Calculations with PBE in VASP 6.6.1 have given us the effective hole mass, density and minimum direct gap of 19 crystals of space group Cm, which are set out in the table below. We list the mean atomic mass only for reference, since it follows from the chemical formula and not from the calculations.

```
crystal       hole mass (mₑ)  density (g/cm³)  minimum direct gap (eV)  mean atomic mass (u)
SrSiGe2S5                0.7            3.395                     1.16                    47
Mg2TiSiO6                3.7            3.628                     2.15                    22
Al2In3BP6                0.3            3.799                     0.62                    50
Cs4Sb3As3                0.5            3.933                     0.40                   112
HfTiSi8C10               0.8            4.211                     1.03                    29
Ga7InAs3P5               0.1            4.519                     0.77                    61
YScAl2N4                 0.5            4.537                     1.77                    30
Ga4TeSe2S                0.3            4.872                     0.92                    75
MgZn4O5                  0.5            4.921                     1.06                    37
MgZn3Te4                 0.3            4.926                     1.17                    91
LiZrTiBiO6               1.9            4.959                     3.22                    45
Cd5HgS6                  0.2            5.035                     0.74                    80
YAlInN3                  0.6            5.148                     1.26                    45
Mg2Cd3HgTe6              0.2            5.234                     0.78                   113
Na3Tl2Ag3Se4             0.9            5.496                     1.13                    93
ScIn3N4                  0.3            5.887                     0.66                    56
BiSbTe2Se                0.3            6.553                     0.37                   133
YGa2InN4                 0.6            6.744                     0.79                    50
Ta2O5                    2.3            7.963                     3.12                    63
```

The table suggests that a larger minimum direct gap goes, more often than not, with a larger effective hole mass. This tendency does not hold everywhere. MgZn3Te4 has a larger minimum direct gap than YGa2InN4 (1.17 eV against 0.79 eV), yet its effective hole mass of 0.3 mₑ is smaller than the 0.6 mₑ of YGa2InN4. The largest minimum direct gap in the table belongs to LiZrTiBiO6 (3.22 eV), and the smallest to BiSbTe2Se (0.37 eV).